Listed below are the electronic permittivity, formation energy, volume per atom and density of 6 crystals of four elements, each of them calculated at the PBE level with VASP.

| crystal | structure | electronic relative permittivity | formation energy (eV/atom) | volume per atom (Å³) | density (g/cm³) |
|---|---|---|---|---|---|
| Sc2AlInN4 | Cm | 8.778 | -1.07 | 11.181 | 5.34 |
| HfTiPb2O6 | Amm2 | 6.266 | -2.45 | 13.912 | 8.79 |
| KNaTa2O6 | P4/mmm | 5.347 | -2.66 | 12.839 | 6.73 |
| Ba2LiReO6 | Fm-3m | 4.717 | -2.36 | 13.742 | 6.81 |
| CsLiWO4 | I-4 | 2.499 | -2.29 | 21.558 | 4.27 |
| NaLiSO4 | P6_3 | 2.187 | -1.85 | 13.434 | 2.22 |

Of all the crystals listed, HfTiPb2O6 shows the highest density (8.79 g/cm³), while the lowest density belongs to NaLiSO4 (2.22 g/cm³). On the whole, crystals with a higher formation energy tend to have a lower density, although the tendency is not without exceptions. The comparison between Sc2AlInN4 and CsLiWO4 does not fit this picture. The formation energy of Sc2AlInN4 is -1.07 eV/atom, higher than the -2.29 eV/atom of CsLiWO4, but the density of Sc2AlInN4 is higher, at 5.34 g/cm³ compared with 4.27 g/cm³. These results say nothing about whether each crystal can be made in practice, and some of the structures considered are purely hypothetical.